The table lists distance to the site's neighbours, change in volume per atom and maximum gap near the Fermi level for 12 gallium-doped crystals. All values are calculated with r2SCAN in VASP 6.6.1.

\begin{tabular}{lrrrrr}
\hline
crystal & crystal structure & defect & mean distance to neighbours (Å) & change in volume (\%) & max. gap near the Fermi level (eV) \\
\hline
Zn3CdO4 & Pm & Ga-doped, cell of 32 atoms & 1.87 & 0.35 & 0.72 \\
SnSiO4 & P2\_1 & Ga-doped, cell of 24 atoms & 2.09 & 3.00 & 2.55 \\
CdS & wurtzite & Ga-doped, cell of 36 atoms & 2.36 & -0.35 & 1.53 \\
InAgSe2 & I-42d & Ga-doped, cell of 40 atoms & 2.43 & -1.22 & 0.41 \\
BAs & zinc blende & Ga-doped, cell of 32 atoms & 2.31 & 3.63 & 1.31 \\
Si3Ge2 & C2/m & Ga-doped, cell of 30 atoms & 2.40 & 0.01 & 0.60 \\
BaAl2Sb2O7 & R32 & Ga-doped, cell of 48 atoms & 1.84 & 0.64 & 3.73 \\
Al3As2P & I-4m2 & Ga-doped, cell of 30 atoms & 2.45 & -0.03 & 1.78 \\
Si3Ge5Sn2 & Cm & Ga-doped, cell of 30 atoms & 2.44 & 0.44 & 0.37 \\
SiGe3O8 & Pmmm & Ga-doped, cell of 36 atoms & 1.92 & 0.85 & 3.20 \\
Si13Ge3 & Cm & Ga-doped, cell of 32 atoms & 2.41 & 0.46 & 0.47 \\
TiO2 & Fd-3m & Ga-doped, cell of 24 atoms & 1.83 & 0.14 & 3.84 \\
\hline
\end{tabular}

On the whole, the larger the distance to the site's neighbours, the smaller the maximum gap near the Fermi level. For Ga-doped Al3As2P the distance to the site's neighbours is larger than for Ga-doped Si3Ge2 (2.45 Å, 2.40 Å), but the maximum gap near the Fermi level is larger (1.78 eV, 0.60 eV). Crystals that contain oxygen (5 of them) average 1.91 Å in distance to the site's neighbours, against 2.40 Å for the others.